We calculated the densities of 15 crystals of space group P4/mmm. The method was r2SCAN, and the program was VASP. The results fill the table below. No calculation went into the mean atomic mass. The formula determines it.

```
crystal     mean atomic mass (u)  density (g/cm³)
LaZnO2                      59.1            7.069
HfNb2N3                     67.7           10.220
Cs2AuPBr6                   97.3            5.067
HfGeN2                      69.8            9.867
Cs2AuBiI6                  143.3            5.276
Ga5Sb4P                     86.7            6.627
CsCdI2Br                   115.8            4.827
CsCu4S3                     60.4            5.320
Al5PtW2                     87.2            9.663
Al2TeSe                     65.1            5.178
ZrHfO4                      55.6            8.539
AlCu                        45.3            5.807
Sr3HfNb2O9                  51.4            6.373
La2ScInO6                   53.4            6.436
Rb2GaTlCl6                  65.8            3.580
```

HfNb2N3 has the highest density in the table, at 10.220 g/cm³. Rb2GaTlCl6 has the lowest, at 3.580 g/cm³. The density and the mean atomic mass vary here without a clear connection. Split the table in two. The 4 crystals that contain hafnium average 8.750 g/cm³ in density, the rest 5.895 g/cm³.